# Table of effective electron mass and density for crystals of space group Im-3m

Calculations with PBEsol in VASP 6.6.1 gave the effective electron mass and density of 7 crystals of space group Im-3m, which are listed in the table.

```
crystal,electron mass (mₑ),density (g/cm³)
MoTe3O12,0.312,5.153
Cs4ICl3,0.333,4.233
Cs4SnPb3Cl12,0.229,4.032
Cs3RbBr4,0.325,4.464
Cs4CaPb3Br12,0.273,4.524
Cs4Sn3PbCl12,0.173,3.715
LaY3Al4O12,0.469,5.780
```

A higher density tended to go with a larger effective electron mass in this table. An example that did not follow was MoTe3O12 against Cs4ICl3. The density was 5.153 g/cm³ for MoTe3O12 and 4.233 g/cm³ for Cs4ICl3, yet the effective electron mass of MoTe3O12 (0.312 mₑ) was smaller than that of Cs4ICl3 (0.333 mₑ).